The table below gives gap between filled and empty levels, defect formation energy and outward shift of the neighbours for 14 point defects in crystals that contain cadmium, all calculated with PBEsol using VASP.

| crystal | crystal structure | defect | gap between filled and empty levels (eV) | defect formation energy (eV) | mean outward shift of neighbours (Å) |
|---|---|---|---|---|---|
| MgZnCd2O4 | Amm2 | Zn vacancy, cell of 31 atoms | 0.0 | 5.856 | 0.351 |
| Mg2ZnCdTe4 | Cm | Cd-on-Zn antisite, cell of 32 atoms | 1.3 | -0.021 | 0.150 |
| ZnCd3S4 | P3m1 | Cd-on-Zn antisite, cell of 32 atoms | 1.2 | 0.178 | 0.139 |
| MgZnCdO3 | Cm | Cd vacancy (site 1 of 2), cell of 35 atoms | 0.0 | 5.025 | 0.119 |
| MgCdSn2O6 | R3 | Cd-on-Sn antisite (site 2 of 2), cell of 40 atoms | 0.2 | 5.251 | 0.111 |
| CdZnS2 | P-4m2 | Zn-on-S antisite, cell of 32 atoms | 0.5 | 3.987 | 0.036 |
| ZnCd2HgS4 | P3m1 | Hg-on-Cd antisite (site 2 of 2), cell of 32 atoms | 0.4 | 0.907 | 0.018 |
| ZnCdO2 | R3m | O vacancy (next to 1 Cd and 3 Zn), cell of 27 atoms | 0.9 | 3.237 | -0.014 |
| CdSb2O6 | P-31m | Sb vacancy, cell of 26 atoms | 0.0 | 12.775 | -0.054 |
| Cd2SeS | P3m1 | S-on-Se antisite, cell of 36 atoms | 0.7 | -0.148 | -0.086 |
| ZnCdSeS | Pmc2_1 | S-on-Se antisite, cell of 32 atoms | 1.0 | -0.228 | -0.090 |
| Cd3TeSe2 | P3m1 | Cd vacancy (site 6 of 6), cell of 35 atoms | 0.0 | 3.093 | -0.149 |
| Mg2ZnCdO4 | P3m1 | Mg-on-Cd antisite, cell of 32 atoms | 1.3 | -3.568 | -0.181 |
| Zn2Cd2SeS3 | P3m1 | S vacancy (site 2 of 3), cell of 31 atoms | 0.9 | 2.506 | -0.260 |

The highest defect formation energy in the table belongs to the Sb vacancy in CdSb2O6 (12.775 eV), the lowest to the Mg-on-Cd antisite in Mg2ZnCdO4 (-3.568 eV). On the whole, gap between filled and empty levels falls as defect formation energy rises in this table, with some exceptions. The O vacancy in ZnCdO2 does not fit the trend. Compared with the Hg-on-Cd antisite in ZnCd2HgS4, its defect formation energy is higher (3.237 eV against 0.907 eV), while its gap between filled and empty levels is larger (0.9 eV against 0.4 eV). I also found the Cd-on-Sn antisite in MgCdSn2O6 and the Cd vacancy in Cd3TeSe2 going against it. With 5.251 eV against 3.093 eV, the Cd-on-Sn antisite in MgCdSn2O6 has a higher defect formation energy than the Cd vacancy in Cd3TeSe2, while its gap between filled and empty levels of 0.2 eV is larger than that of the Cd vacancy in Cd3TeSe2, which is 0.0 eV.

The defects are neutral, and their energies are for atoms exchanged with the pure elements.